The table below lists the band gap, surface energy and mean nearest-neighbour distance of 10 films that contain arsenic, all calculated with PBEsol in Quantum ESPRESSO 7.5.

```
crystal         crystal structure    film  band gap (eV)  surface energy (J/m²)  mean nearest-neighbour distance (Å)
TiAs(11-20)             NiAs type   5.4 Å          0.000                    1.7                                2.489
NiAs2(010)                   Pnnm  11.5 Å          0.000                    1.2                                2.313
Ca4SbAsO(100)                I4mm  11.4 Å          0.000                    0.9                                2.556
SrNiCuAs2(100)              I-4m2   6.2 Å          0.000                    1.0                                2.492
ZrRuAs(10-10)               P-62m  11.3 Å          0.000                    2.3                                2.571
MnAs(001)                    Pnma  11.9 Å          0.000                    1.6                                2.357
NbMoAs2(10-10)              P-3m1   8.6 Å          0.000                    1.6                                2.489
Ga3AsP2(100)                 Imm2   7.8 Å          1.058                    0.8                                2.350
AlIn2As3(100)               I-4m2   4.2 Å          1.504                    0.5                                2.506
AlGaAsN(11-20)                R3m   3.5 Å          2.197                    0.3                                1.968
```

Of all the crystals listed, ZrRuAs(10-10) has the highest surface energy (2.3 J/m²) and AlGaAsN(11-20) the lowest (0.3 J/m²). As a general tendency, where the surface energy is higher, the band gap is smaller.